# Comparing maximum zone-centre phonon frequency without LO shift and volume per atom among crystals that contain barium

In this example we consider 10 crystals that contain barium. For each of them the maximum zone-centre phonon frequency without LO shift and volume per atom were calculated at the PET-OMat-S level using UPET, and the results are collected in the following table.

```
crystal    structure  max. phonon at Γ, no LO shift (cm⁻¹)  volume per atom (Å³)
BaTiO3           R3m                                 541.7                13.569
BaSrSi4        P-3m1                                 401.7                24.655
Ba2TaInO6     P4/mmm                                 722.2                14.909
BaTiInSi2       Cmmm                                 427.1                23.608
Ba2MnCrO6      P-3m1                                 639.7                14.437
Ba2MnO3         C2/c                                 557.4                18.952
Ba2TaSbS6        R-3                                 384.3                25.848
BaCrSb2       I4/mmm                                 200.5                31.186
Ba2PBr          R-3m                                 209.6                38.424
BaSnS2          R-3m                                 217.7                29.504
```

Among these crystals, the maximum zone-centre phonon frequency without LO shift is highest for Ba2TaInO6 and lowest for BaCrSb2, with values of 722.2 cm⁻¹ and 200.5 cm⁻¹ respectively. There is a general tendency for the maximum zone-centre phonon frequency without LO shift to be lower where the volume per atom is larger. The tendency does not hold for every pair. Compare Ba2TaInO6 and BaTiO3: Ba2TaInO6 has the larger volume per atom (14.909 Å³ against 13.569 Å³), while its maximum zone-centre phonon frequency without LO shift is higher (722.2 cm⁻¹ against 541.7 cm⁻¹). The 4 crystals that contain oxygen have a mean maximum zone-centre phonon frequency without LO shift of 615.2 cm⁻¹, while the others have a mean of 306.8 cm⁻¹.